**Volume per atom, bulk modulus and density of crystals that contain indium**

The table lists the volume per atom, bulk modulus and density of 11 crystals that contain indium. All values were calculated with r2SCAN in VASP 6.6.1.

```
crystal        structure  volume per atom (Å³)  bulk modulus (GPa)  density (g/cm³)
AlInAs2           Pmn2_1                25.462               66.48            4.755
InAlSb2             P3m1                32.249               49.20            4.960
AlGaIn2Sb4         P-4m2                32.084               48.41            5.262
AlInSe2           P4/mmm                22.909               62.81            5.432
GaInSe2           P4/mmm                23.002               61.59            6.181
Ga2InN3             P3m1                12.801              169.11            6.405
In2SbAs           P4/mmm                25.741               61.70            6.875
In2SbAs           P4/nmm                25.712               60.95            6.883
YGa2InN4            P2/m                11.518              187.70            7.194
InN            NiAs type                13.023              172.05            8.213
InNiBi      half-Heusler                21.686               82.06            9.762
```

Of all the crystals, YGa2InN4 has the highest bulk modulus (187.70 GPa). AlGaIn2Sb4 has the lowest bulk modulus (48.41 GPa). Crystals with a larger volume per atom mostly have a lower bulk modulus. This is a trend, not a strict rule. Compare AlInAs2 with AlInSe2. The volume per atom is larger for AlInAs2 (25.462 Å³) than for AlInSe2 (22.909 Å³). But the bulk modulus of AlInAs2 (66.48 GPa) is higher than that of AlInSe2 (62.81 GPa). The mean bulk modulus is 176.29 GPa for the 3 crystals that contain nitrogen. It is 61.65 GPa for the other crystals.